## Comparing point defects in crystals that contain yttrium by change in volume per atom and distance to the site's neighbours

The following table holds results for 12 point defects in crystals that contain yttrium, namely their change in volume per atom and distance to the site's neighbours. These were computed with LDA in VASP.

\begin{tabular}{lrrrr}
\hline
crystal & crystal structure & defect & change in volume (\%) & mean distance to neighbours (Å) \\
\hline
YSn3 & Cu3Au type & 12.5\% Hf & -0.9 & 3.19 \\
Y2O3 & R-3c & As-doped, cell of 30 atoms & 6.4 & 2.94 \\
LaY3Se4 & Pm-3m & 25\% Sr & 0.1 & 2.86 \\
YPtSb & half-Heusler & 25\% Ge & -1.6 & 2.76 \\
Y4P2S3 & P-6m2 & Cl-doped, cell of 27 atoms & -0.4 & 2.67 \\
Y3ScO6 & R3 & Ba-doped, cell of 30 atoms & 2.1 & 2.61 \\
Y2Sc3AlN6 & P3m1 & 16.7\% Ba & 2.7 & 2.56 \\
YCu4Pt & F-43m & Ni-doped, cell of 24 atoms & -0.3 & 2.42 \\
Y3Sc5N8 & Cmm2 & 12.5\% C & 1.4 & 2.34 \\
YScN2 & P3m1 & 16.7\% Zr & -1.7 & 2.26 \\
YScGaN3 & P3m1 & Zn-doped, cell of 24 atoms & 0.4 & 2.23 \\
YSc2N3 & P-3m1 & Hf-doped, cell of 24 atoms & -0.2 & 2.22 \\
\hline
\end{tabular}

The largest distance to the site's neighbours in the table belongs to YSn3 with 12.5% Hf (3.19 Å), and the smallest to Hf-doped YSc2N3 (2.22 Å). There is no clear connection here between the distance to the site's neighbours and the change in volume per atom.